## Crystals of four elements, calculated density, transverse speed of sound and elastic constant C44

This section collects density, transverse speed of sound and elastic constant C44 for 9 crystals of four elements. All values are my own SevenNet-0 results from SevenNet.

```
crystal,structure,density (g/cm³),transverse speed of sound (km/s),C44 (GPa)
Zn2InAgSe4,I-42m,5.3,1.63,18.3
YbYAl2O6,P-3m1,5.7,3.01,65.5
Zn2AlIn3O8,R-3m,6.0,3.04,51.9
Ba3Sc2HfO9,P-3m1,6.1,3.18,68.5
La2TiPbO6,R-3,6.8,2.31,26.8
Li2Ta2PbO7,I4/mmm,7.8,2.96,69.3
Fe2CoRhN,P4/mmm,8.4,2.29,22.7
ZrHfTiN3,P3m1,8.9,3.47,146.3
V2CrWN4,P-3m1,8.9,2.86,37.8
```

Where the transverse speed of sound is higher, the elastic constant C44 tends to be higher too. Zn2AlIn3O8 goes against this. Its transverse speed of sound is higher than that of Li2Ta2PbO7 (3.04 km/s against 2.96 km/s), yet its elastic constant C44 is lower (51.9 GPa against 69.3 GPa). The elastic constant C44 is highest for ZrHfTiN3 and lowest for Zn2InAgSe4.

Whether all of these crystals can be made is not something these calculations show. Some of them exist only on paper.